# Calculated band gap and effective electron mass for crystals that contain scandium

Calculated here with mTASK in VASP: band gap and effective electron mass of 8 crystals that contain scandium, one row per crystal. The geometries used here come from an earlier relaxation with HSE06. The mean atomic mass is not a calculated result but follows directly from the formula.

| crystal | band gap (eV) | mean atomic mass (u) | electron mass (mₑ) |
|---|---|---|---|
| Sc2AlN3 (I4/mmm) | 1.20 | 26.49 | 0.3 |
| Sc4AlInN6 (Cmmm) | 1.32 | 33.81 | 0.3 |
| ScAlGa4In2As8 (Pm) | 1.05 | 73.74 | 0.1 |
| ScAgO2 (R-3m) | 3.10 | 46.21 | 0.6 |
| LiScO2 (R-3m) | 6.03 | 20.97 | 1.5 |
| NaScO2 (R-3m) | 5.54 | 24.99 | 0.6 |
| ScAuO2 (R-3m) | 2.76 | 68.48 | 0.6 |
| CuScO2 (R-3m) | 3.20 | 35.12 | 0.7 |

Looking down the effective electron mass column, the values run from 0.1 mₑ for ScAlGa4In2As8 to 1.5 mₑ for LiScO2. On the whole, band gap and effective electron mass rise together. Where the band gap is larger, the effective electron mass is mostly larger too.

An exception is NaScO2 against CuScO2. Its band gap is larger (5.54 eV against 3.20 eV), yet its effective electron mass is smaller (0.6 mₑ against 0.7 mₑ). Mean effective electron mass: 0.8 mₑ for the 5 crystals that contain oxygen, 0.2 mₑ for all others.